The electron affinity, ionisation energy and minimum direct gap of films with (11-20) faces

The table lists 9 films with (11-20) faces with their electron affinity, ionisation energy and minimum direct gap. All values were calculated with PBEsol in GPAW. The structures used here were relaxed with PBE before these calculations were made.

```
crystal,crystal structure,film,electron affinity (eV),ionisation energy (eV),minimum direct gap (eV)
ZnCdO2(11-20),P3m1,5.2 Å,4.79,5.9,1.1
GaAlN2(11-20),P3m1,4.8 Å,3.97,5.5,1.5
Ga3AsP2(11-20),P3m1,5.9 Å,4.92,5.3,0.6
AlBPN(11-20),P3m1,11.1 Å,3.48,5.0,1.5
Ga2SbP(11-20),P3m1,8.3 Å,3.80,4.9,1.2
GaAlSb2(11-20),R3m,8.8 Å,4.06,4.8,1.0
Si3Sn(11-20),R3m,"6.1 Å, H-capped",3.27,4.7,1.5
CaGa2As2(11-20),R-3m,4.0 Å,3.07,4.1,1.2
SrCaCu2Sb2(11-20),P-3m1,6.8 Å,3.72,4.0,0.3
```

The electron affinity and the ionisation energy tend to rise together. A larger electron affinity usually comes with a higher ionisation energy. Compare GaAlSb2(11-20) with AlBPN(11-20). The electron affinity is 4.06 eV for GaAlSb2(11-20) and 3.48 eV for AlBPN(11-20). The ionisation energy is 4.8 eV for GaAlSb2(11-20) and 5.0 eV for AlBPN(11-20), so it is lower for the crystal with the larger electron affinity. The highest ionisation energy belongs to ZnCdO2(11-20), at 5.9 eV. The lowest belongs to SrCaCu2Sb2(11-20), at 4.0 eV.